We calculated the minimum direct gaps of 9 crystals that contain potassium with PBE in CP2K 2026.2 and give the results in the table. Before these calculations, the structures had been relaxed with r2SCAN. The mean atomic mass needs no calculation of the crystal. It is fixed by the chemical formula.

\begin{tabular}{lrr}
\hline
crystal & mean atomic mass (u) & minimum direct gap (eV) \\
\hline
KMgBi (P4/nmm) & 91 & 0.51 \\
K3NaW2O6 (P-3) & 50 & 2.08 \\
Rb2KInF6 (Fm-3m) & 44 & 5.58 \\
KLaZr2O6 (Pmm2) & 46 & 3.48 \\
K3VO4 (I-42m) & 29 & 3.81 \\
KYS2 (R-3m) & 48 & 3.02 \\
KLaHfTiO6 (F-43m) & 50 & 2.29 \\
K2TiF6 (P-3m1) & 27 & 4.98 \\
K2WOF4 (Cmcm) & 44 & 0.73 \\
\hline
\end{tabular}

No crystal here has a minimum direct gap above that of Rb2KInF6, which is 5.58 eV, and none has one below that of KMgBi, which is 0.51 eV. In most cases a crystal whose minimum direct gap is larger than another's has a mean atomic mass that is lower. Compare KYS2 and K2WOF4: the minimum direct gap is 3.02 eV for KYS2 and 0.73 eV for K2WOF4, while the mean atomic mass is 48 u and 44 u. So here the larger minimum direct gap goes with the higher mean atomic mass.